# Computed Poisson's ratio and bulk modulus for crystals of space group Cmcm

Each row holds one of 12 crystals of space group Cmcm, together with its Poisson's ratio and bulk modulus. The values come from PBEsol calculations run in the unnamed code.

```
crystal	Poisson's ratio	bulk modulus (GPa)
SrBiBrO2	0.281	43
MgZr2O5	0.324	151
SrBiClO2	0.336	45
ThAl2Pt	0.337	118
ZrV2C	0.267	207
ThAl	0.302	74
CaSeO4	0.298	58
Ti3Ru	0.334	161
KAg2I3	0.310	14
ThIr	0.422	148
SrBiIO2	0.266	41
TiNb2N3	0.254	325
```

The highest bulk modulus in the table belongs to TiNb2N3, at 325 GPa, and the lowest to KAg2I3, at 14 GPa. Sorting the entries by bulk modulus does not put them in any recognisable order of Poisson's ratio.

Whether every crystal listed here can actually be made is not something these calculations show, and some are known only on paper.